# Density of states near the Fermi level and formation energy of crystals of space group Cmmm

Below, the table shows the density of states near the Fermi level and formation energy of 11 crystals of space group Cmmm, as we calculate them with PBEsol in VASP. The mean atomic mass does not come from the calculations. It follows directly from the chemical formula.

| crystal | DOS within 0.2 eV of the Fermi level (states/eV per atom) | mean atomic mass (u) | formation energy (eV/atom) |
|---|---|---|---|
| TaNF | 0.4 | 71.3 | -1.4952 |
| Pd2Pt3Si3Ge2 | 0.4 | 102.8 | -0.2782 |
| GeTeSe4 | 0.6 | 86.0 | 0.1381 |
| NbTeO | 0.7 | 78.8 | -1.2859 |
| MoSO4 | 0.4 | 32.0 | -1.0478 |
| CoRh3 | 1.7 | 91.9 | 0.2737 |
| Co3Pd2Si3Ge2 | 0.5 | 61.9 | -0.2943 |
| Hf4CN3 | 0.2 | 96.0 | -1.7871 |
| Mn2Ni5Pt | 1.1 | 74.8 | -0.1396 |
| Co2NiRu | 1.4 | 69.4 | 0.1407 |
| CrSiO4 | 0.3 | 24.0 | -2.3568 |

Crystals with a higher density of states near the Fermi level tend to have a higher formation energy as well. The trend breaks for NbTeO and Pd2Pt3Si3Ge2. Although the density of states near the Fermi level of NbTeO is higher (0.7 states/eV per atom, compared with 0.4 states/eV per atom for Pd2Pt3Si3Ge2), the formation energy of NbTeO is lower (-1.2859 eV/atom, compared with -0.2782 eV/atom).